Maximum atomic spin moments of crystals that contain tellurium, as calculated

For 20 crystals that contain tellurium we calculated the maximum atomic spin moments with rVV10 in VASP 6.6.1, and the table collects the results. The mean atomic mass is not a calculated result. It follows directly from the formula.

```
crystal,structure,mean atomic mass (u),max. spin moment of an atom (μB)
Ti3ReTeS7,P3m1,56.82,0.2
MgTiSnTe4,R3m,100.18,0.4
Re2TeS3,P3m1,99.37,0.4
Re2TeSeS2,P3m1,107.19,0.4
TiHgSnTe4,R3m,125.37,0.4
Re2TeSe2S,P3m1,115.00,0.4
HfMoTe2Se2,P2/m,114.60,0.5
ReTeSe,P-3m1,130.93,0.7
ReTe2,Pa-3,147.14,0.7
Re3WTe6Se2,P3m1,138.83,0.7
Zr2MoSnTe8,P2/m,118.16,0.8
VWTe3S,P3m1,108.27,0.9
V2Sn2TeSeS6,P3m1,61.52,1.2
MoTe2,Pa-3,117.05,1.9
V2Pb2Te5,P-3m1,128.25,2.1
TaCrTe2Se2,P-6m2,107.68,2.2
V2Ge2Te5,P3m1,98.35,2.4
CrSiTe3,R-3,92.58,3.0
Cr2Pb2Te5,P-3m1,128.49,3.2
Mn2Pb2Te5,P-3m1,129.14,3.9
```

Sorting by maximum atomic spin moment tells you little about the mean atomic mass. The two don't follow each other in any obvious way in this set. Averaged over the 3 crystals that contain lead, the maximum atomic spin moment is 3.1 μB. Over the remaining crystals it is 1.0 μB.

These results say nothing about whether every crystal here can be made. Some are known only on paper.